**Calculated density of states near the Fermi level, mean nearest-neighbour distance and formation energy of crystals that contain tantalum**

The table lists the density of states near the Fermi level, mean nearest-neighbour distance and formation energy of 9 crystals that contain tantalum, calculated with PBE in the unnamed code. Mean atomic mass is taken from the formula, not from the calculations.

| crystal | structure | DOS within 0.2 eV of the Fermi level (states/eV per atom) | mean atomic mass (u) | mean nearest-neighbour distance (Å) | formation energy (eV/atom) |
|---|---|---|---|---|---|
| Ta3SiGe4 | P-43m | 0.7 | 107.7 | 2.477 | 0.868 |
| Ta3Mn3Sb2 | Pmm2 | 0.6 | 118.9 | 2.603 | 0.111 |
| Ta2W3 | Fmmm | 0.6 | 182.7 | 2.768 | -0.062 |
| TaVMoC3 | P3m1 | 0.6 | 60.6 | 2.157 | -0.334 |
| TaVS5 | I4mm | 0.6 | 56.0 | 2.236 | -0.445 |
| HfTaMoC3 | P3m1 | 0.4 | 81.9 | 2.231 | -0.535 |
| TaNb3N4 | Pm | 0.3 | 64.5 | 2.053 | -0.764 |
| TiTaC2 | R-3m | 0.3 | 63.2 | 2.199 | -0.836 |
| Ti4TaCN4 | Imm2 | 0.4 | 44.0 | 2.135 | -1.420 |

Where the mean nearest-neighbour distance is larger, the formation energy is usually higher too. One case against the trend: for Ta2W3 the mean nearest-neighbour distance is 2.768 Å and the formation energy is -0.062 eV/atom, for Ta3SiGe4 the mean nearest-neighbour distance is 2.477 Å and the formation energy is 0.868 eV/atom. The larger mean nearest-neighbour distance here comes with the lower formation energy.